Crystals of space group R3c compared by minimum direct gap, density and formation energy

Here are 9 crystals of space group R3c, each with its minimum direct gap, density and formation energy. None of these numbers is measured. They come from LDA calculations that I ran in VASP.

```
crystal  minimum direct gap (eV)  density (g/cm³)  formation energy (eV/atom)
ScAlO3                     4.840              4.2                       −3.69
YScO3                      4.523              4.9                       −3.96
AlGaO3                     4.276              5.4                       −2.87
LuGaO3                     3.865              9.0                       −3.05
GaBiO3                     3.236              9.3                       −1.88
AlBiO3                     2.866              8.8                       −2.53
AlInO3                     2.570              6.3                       −2.67
GaInO3                     1.985              7.2                       −2.07
TiRuO3                     0.264              6.7                       −2.42
```

The minimum direct gap and the formation energy largely move against each other: the larger the one, the lower the other, as a rule. GaBiO3 and AlInO3 break the pattern. With 3.236 eV, GaBiO3 has the larger minimum direct gap (against 2.570 eV for AlInO3), while its formation energy of −1.88 eV/atom is higher than the −2.67 eV/atom of AlInO3. The minimum direct gaps range from 0.264 eV for TiRuO3 up to 4.840 eV for ScAlO3.